# Values of surface energy and mean nearest-neighbour distance for films that contain silicon

Each of the 9 films that contain silicon below is given with its surface energy and mean nearest-neighbour distance. These were calculated with PET-OMat-S in UPET 0.3.1.

```
crystal            crystal structure    film  surface energy (J/m²)  mean nearest-neighbour distance (Å)
Si3Ge2SnC2(11-20)               P3m1   5.5 Å                   0.84                                2.025
Si4GeC(010)                     Imm2   5.4 Å                   1.16                                2.152
NiRuSiSn(100)                 Pmn2_1   3.7 Å                   1.24                                2.385
ZnSiN2(11-20)                   P3m1   4.6 Å                   1.28                                1.764
Co2PtSi6(10-10)                P-3m1   9.9 Å                   1.51                                2.308
TiTaSi2(11-20)                  R-3m   7.1 Å                   1.76                                2.510
CrSi(001)                      P2_13   4.6 Å                   1.80                                2.302
CrRu2Si(110)                 Heusler   6.2 Å                   2.40                                2.513
Re2Si(110)                    I4/mmm  10.3 Å                   2.43                                2.533
```

At 2.43 J/m², the surface energy of Re2Si(110) is the highest here. The surface energy of Si3Ge2SnC2(11-20), 0.84 J/m², is the lowest. In general, the higher the surface energy, the larger the mean nearest-neighbour distance. Not every pair fits. For ZnSiN2(11-20) the surface energy is 1.28 J/m², for Si4GeC(010) it is 1.16 J/m², so ZnSiN2(11-20) has the higher surface energy. Its mean nearest-neighbour distance, 1.764 Å, is still smaller than that of Si4GeC(010), 2.152 Å.